### Calculated values: maximum zone-centre phonon frequency without LO shift and mean nearest-neighbour distance of crystals that contain germanium

Listed below are the maximum zone-centre phonon frequency without LO shift and mean nearest-neighbour distance of 14 crystals that contain germanium. All values were calculated with GFN1-xTB in tblite 0.8.0.

```json
[
  {"crystal": "Ge7Pb", "structure": "Pmm2", "max. phonon at Γ, no LO shift (cm⁻¹)": 223.8, "mean nearest-neighbour distance (Å)": 2.5266},
  {"crystal": "GeSn9", "structure": "R3m", "max. phonon at Γ, no LO shift (cm⁻¹)": 225.8, "mean nearest-neighbour distance (Å)": 2.7537},
  {"crystal": "SiGe7", "structure": "P-43m", "max. phonon at Γ, no LO shift (cm⁻¹)": 305.4, "mean nearest-neighbour distance (Å)": 2.4875},
  {"crystal": "SiGe3", "structure": "Cmcm", "max. phonon at Γ, no LO shift (cm⁻¹)": 319.6, "mean nearest-neighbour distance (Å)": 2.4731},
  {"crystal": "Si2Ge3Sn", "structure": "I-4m2", "max. phonon at Γ, no LO shift (cm⁻¹)": 340.1, "mean nearest-neighbour distance (Å)": 2.4823},
  {"crystal": "SiGe4Sn", "structure": "P3m1", "max. phonon at Γ, no LO shift (cm⁻¹)": 346.4, "mean nearest-neighbour distance (Å)": 2.4886},
  {"crystal": "Si3Ge5Sn2", "structure": "Imm2", "max. phonon at Γ, no LO shift (cm⁻¹)": 351.4, "mean nearest-neighbour distance (Å)": 2.4702},
  {"crystal": "SiGe4Sn5", "structure": "R3m", "max. phonon at Γ, no LO shift (cm⁻¹)": 357.6, "mean nearest-neighbour distance (Å)": 2.5697},
  {"crystal": "SiGe", "structure": "Amm2", "max. phonon at Γ, no LO shift (cm⁻¹)": 406.8, "mean nearest-neighbour distance (Å)": 2.4493},
  {"crystal": "Si3Ge", "structure": "P2/m", "max. phonon at Γ, no LO shift (cm⁻¹)": 443.2, "mean nearest-neighbour distance (Å)": 2.4306},
  {"crystal": "Si3Ge", "structure": "P3m1", "max. phonon at Γ, no LO shift (cm⁻¹)": 444.5, "mean nearest-neighbour distance (Å)": 2.4345},
  {"crystal": "Si5GeSn2", "structure": "Pm", "max. phonon at Γ, no LO shift (cm⁻¹)": 450.1, "mean nearest-neighbour distance (Å)": 2.4300},
  {"crystal": "Si7Ge", "structure": "Cmm2", "max. phonon at Γ, no LO shift (cm⁻¹)": 461.2, "mean nearest-neighbour distance (Å)": 2.4156},
  {"crystal": "NbSi3Ge2C2", "structure": "P3m1", "max. phonon at Γ, no LO shift (cm⁻¹)": 774.1, "mean nearest-neighbour distance (Å)": 2.1305}
]
```

The crystals with a higher maximum zone-centre phonon frequency without LO shift mostly have a smaller mean nearest-neighbour distance. Compared with SiGe3, SiGe4Sn5 has the higher maximum zone-centre phonon frequency without LO shift (357.6 cm⁻¹ against 319.6 cm⁻¹), yet its mean nearest-neighbour distance is larger, at 2.5697 Å against 2.4731 Å.